We calculated the band gap and effective hole mass for 9 crystals of space group R3m, using PBEsol in VASP 6.6.1, and collected the results in the table that follows. The starting point is a set of structures relaxed with PBE, a different method from the one behind these results. We didn't calculate the mean atomic mass. You can read it off the chemical formula.

| crystal | band gap (eV) | mean atomic mass (u) | hole mass (mₑ) |
|---|---|---|---|
| Li4CuAgSb2 | 0.38 | 55 | 0.10 |
| MgMnSe2 | 0.69 | 59 | 0.29 |
| YSc2InN4 | 0.70 | 44 | 0.41 |
| Zn2Pb2Te3Se | 0.72 | 126 | 0.54 |
| Y2ScInN4 | 0.80 | 49 | 0.43 |
| K2ReBr3Cl3 | 0.85 | 68 | 1.91 |
| ZnBe3Te2S2 | 1.56 | 51 | 0.34 |
| ScZnInO4 | 1.67 | 41 | 1.95 |
| HfPbO2F2 | 3.33 | 76 | 3.30 |

If you run down the column, HfPbO2F2 has the largest effective hole mass at 3.30 mₑ, and Li4CuAgSb2 has the smallest at 0.10 mₑ. The band gap and the effective hole mass go the same way on the whole, in that the larger the one, the larger the other, as a rule rather than without fail. Compare ZnBe3Te2S2 with Zn2Pb2Te3Se. The band gap is larger for ZnBe3Te2S2 (1.56 eV against 0.72 eV), but the effective hole mass of ZnBe3Te2S2 is smaller (0.34 mₑ against 0.54 mₑ).